### Substitution energy and change in volume per atom of point defects in crystals that contain sulfur: Calculated Values

For 16 point defects in crystals that contain sulfur, the substitution energy and change in volume per atom were calculated with PET-OMat-S+D3(BJ) using UPET, and the table gives the results.

| crystal | crystal structure | defect | substitution energy (eV) | change in volume (%) |
|---|---|---|---|---|
| ZrTiSeS3 | P3m1 | Hf-doped, cell of 24 atoms | -0.1 | -0.1 |
| PtSnSe2S2 | P3m1 | Bi-doped, cell of 36 atoms | 0.8 | 1.3 |
| WMoTe2S2 | P-6m2 | Ta-doped, cell of 24 atoms | -1.2 | 0.4 |
| ZrHf2SeS5 | P3m1 | I-doped, cell of 36 atoms | 0.1 | 0.5 |
| ZnS | P6_3mc | Sc-doped, cell of 36 atoms | -1.3 | 1.2 |
| WSeS | P3m1 | As-doped, cell of 36 atoms | 1.7 | 0.2 |
| HfS3 | P2_1/m | Ge-doped, cell of 32 atoms | 4.1 | 0.1 |
| Mo4SeS7 | P3m1 | In-doped, cell of 48 atoms | 4.6 | 1.4 |
| CsMo3S3 | P6_3/m | Sb-doped, cell of 28 atoms | 3.5 | 2.4 |
| Hf5Se4S6 | P3m1 | Bi-doped, cell of 45 atoms | 4.7 | 1.2 |
| WMoS4 | Pmma | Nb-doped, cell of 24 atoms | -0.5 | 0.7 |
| Sb2S3 | R-3m | I-doped, cell of 35 atoms | -0.1 | 4.7 |
| MoSnS4 | P-6m2 | In-doped, cell of 24 atoms | 0.2 | -0.6 |
| Mo4Se3S5 | P3m1 | W-doped, cell of 36 atoms | 0.3 | 0.1 |
| SnS2 | Fd-3m | Ru-doped, cell of 24 atoms | 0.8 | -1.2 |
| WMo3Se7S | P3m1 | I-doped, cell of 36 atoms | 1.0 | 1.2 |

Of all entries, Bi-doped Hf5Se4S6 reaches the highest substitution energy (4.7 eV) and Sc-doped ZnS the lowest (-1.3 eV). The change in volume per atom does not follow the substitution energy in any clear way here. A mean substitution energy of 3.0 eV holds for the 3 crystals that contain hafnium. The remaining ones average 0.7 eV.

The defects are neutral. Their energies refer to atoms exchanged with the pure elements.